Using VASP with PBEsol, the gap between filled and empty levels and defect formation energy were computed for 7 point defects in crystals that contain tin. The table below summarises the results.

```
crystal     crystal structure                                                                 defect  gap between filled and empty levels (eV)  defect formation energy (eV)
Cu2ZnSnS4               I-42m                                           Sn vacancy, cell of 31 atoms                                      0.00                         3.487
Sn3Te2Se                P-3m1                                           Te vacancy, cell of 23 atoms                                      0.00                         2.030
GeSnSe4                   I-4  Ge vacancy, +0.8% biaxial strain in the (001) plane, cell of 29 atoms                                      1.11                         1.809
Si4SnC5                    Cm                                       F interstitial, cell of 31 atoms                                      0.00                         1.196
Sn3Se4S2                    –               Sn-on-Se antisite (site 2 of 2), sheet, cell of 27 atoms                                      0.43                         1.095
SnSb2Te2S2                  –               S-on-Te antisite (next to 3 Sb), sheet, cell of 28 atoms                                      0.31                        -0.211
SiGeSn2O8                Immm                                    Si-on-Sn antisite, cell of 24 atoms                                      1.18                        -2.142
```

On the whole, where the gap between filled and empty levels was larger, the defect formation energy was lower. One exception was the Ge vacancy in GeSnSe4, whose gap between filled and empty levels of 1.11 eV was larger than the 0.31 eV of the S-on-Te antisite in SnSb2Te2S2, while its defect formation energy, 1.809 eV, was higher than that of the S-on-Te antisite in SnSb2Te2S2, -0.211 eV.